# Table of volume per atom, formation energy and density for crystals that contain selenium

This table gives calculated volume per atom, formation energy and density for 8 crystals that contain selenium. The method is PET-OMat-S, and the calculations were done in UPET. No calculation lies behind the mean atomic mass. It follows directly from the formula.

```
crystal              volume per atom (Å³)  formation energy (eV/atom)  density (g/cm³)  mean atomic mass (u)
Au2Ge2Se5 (P-3m1)                    21.6                       -0.05              8.0                   104
ZnCdHg3Te4Se (Cm)                    33.9                       -0.29              6.7                   137
Hg3Pb5Se4S4 (R3m)                    34.2                       -0.31              6.3                   130
Al3GaSe4 (I-42m)                     23.7                       -0.37              4.1                    58
Sn2Pb2Se3S (I4/mmm)                  28.3                       -0.49              6.8                   115
Cd3SeS2 (P31m)                       27.4                       -0.64              4.9                    80
MgCd4Se5 (R3m)                       29.3                       -0.75              4.9                    87
ZrTiSe4 (P4/mmm)                     22.6                       -0.85              5.6                    76
```

Crystals with a higher density tend to have a higher mean atomic mass as well. Not every crystal fits. Au2Ge2Se5 has the higher density (8.0 g/cm³, against 6.7 g/cm³ for ZnCdHg3Te4Se) but the lower mean atomic mass (104 u, against 137 u). On average, the atoms of ZnCdHg3Te4Se weigh more than those of Au2Ge2Se5. It is still the less dense of the two, since each of its atoms occupies 33.9 Å³, while those of Au2Ge2Se5 occupy 21.6 Å³. The density ranges from 4.1 g/cm³ for Al3GaSe4 to 8.0 g/cm³ for Au2Ge2Se5.

Whether all of these crystals can be made is not answered by such calculations. Some exist only on paper.